The distance to the site's neighbours, change in volume per atom and density of states near the Fermi level shown for the following 10 point defects in crystals that contain zirconium were obtained by calculation, with PBE as the method and VASP 6.6.1 as the code.

```
crystal     crystal structure                                           defect  mean distance to neighbours (Å)  change in volume (%)  DOS within 0.4 eV of the Fermi level (states/eV per atom)
ZrTiC2                   R-3m                                            25% P                           2.5878                 10.89                                                       0.22
Zr2HfCN2                 P3m1                                            25% P                           2.6259                  7.94                                                       0.29
ZrTi2H3                  Ama2                        V-doped, cell of 24 atoms                           1.8181                 −2.93                                                       0.69
ZrHfN2                   P3m1                                           25% Ta                           2.2388                 −1.64                                                       0.26
ZrZn4As2P2             P4/mmm                                           25% Ge                           2.6227                 −0.71                                                       0.22
Zr2CS                P6_3/mmc                        B-doped, cell of 32 atoms                           2.3662                  0.74                                                       0.22
Zr2CN                    R-3m                                         12.5% Hf                           2.3076                 −0.49                                                       0.26
ZrAlB4                   Pmmm  12.5% Cd, +1% biaxial strain in the (001) plane                           2.5490                  0.42                                                       0.17
Zr2HfN3                 P-3m1                        O-doped, cell of 36 atoms                           2.3285                  0.02                                                       0.28
ZrTaB2                   R-3m                                           25% Cl                           3.0544                 16.68                                                       0.49
```

As a rule, the change in volume per atom is larger where the distance to the site's neighbours is larger, though the trend is not strict. Compare ZrZn4As2P2 with 25% Ge with B-doped Zr2CS: the distance to the site's neighbours is 2.6227 Å for ZrZn4As2P2 with 25% Ge and 2.3662 Å for B-doped Zr2CS, so ZrZn4As2P2 with 25% Ge has the larger distance to the site's neighbours. Its change in volume per atom, however, is smaller, −0.71 % against 0.74 %. The change in volume per atom ranges from −2.93 % for V-doped ZrTi2H3 to 16.68 % for ZrTaB2 with 25% Cl.